This table gives calculated electronic permittivity, minimum direct gap, birefringence and maximum zone-centre phonon frequency without LO shift for 13 crystals that contain chlorine. All values come from PBEsol calculations that we run in Quantum ESPRESSO 7.5.

| crystal | structure | electronic relative permittivity | minimum direct gap (eV) | birefringence, extraordinary less ordinary index | max. phonon at Γ, no LO shift (cm⁻¹) |
|---|---|---|---|---|---|
| AgCl | rock salt | 5.50 | 3.1 | 0.0000 | 117 |
| Cs2AgAsCl6 | Fm-3m | 5.33 | 2.2 | 0.0000 | 267 |
| Tl2SnCl6 | Fm-3m | 4.06 | 2.3 | 0.0000 | 309 |
| Na2TiCl6 | Fm-3m | 3.82 | 1.9 | 0.0000 | 340 |
| Cs3Sb2Cl9 | P321 | 3.76 | 2.2 | −0.0204 | 295 |
| K2TeCl6 | Fm-3m | 3.50 | 2.6 | 0.0000 | 295 |
| Sr2BN2Cl | R-3m | 3.48 | 2.9 | 0.0706 | 1744 |
| BaCl2 | P-62m | 3.41 | 4.4 | −0.0247 | 220 |
| Rb2LaAgCl6 | Fm-3m | 3.14 | 3.6 | 0.0000 | 295 |
| Cs2BrCl | P4/mmm | 3.08 | 4.7 | 0.0028 | 94 |
| Na3ClO | Pm-3m | 2.93 | 2.1 | 0.0000 | 412 |
| Cs3BrCl2 | P-3m1 | 2.56 | 4.6 | 0.0000 | 134 |
| CsKCl2 | R-3m | 2.47 | 4.9 | 0.0064 | 141 |

The highest maximum zone-centre phonon frequency without LO shift we find is that of Sr2BN2Cl, 1744 cm⁻¹, and the lowest maximum zone-centre phonon frequency without LO shift is that of Cs2BrCl, 94 cm⁻¹. As a rule, the table shows a smaller minimum direct gap for crystals whose maximum zone-centre phonon frequency without LO shift is higher. Compared with Cs2AgAsCl6, Sr2BN2Cl goes against the trend. It has a higher maximum zone-centre phonon frequency without LO shift, 1744 cm⁻¹ instead of 267 cm⁻¹, and still its minimum direct gap of 2.9 eV is larger than the 2.2 eV of Cs2AgAsCl6.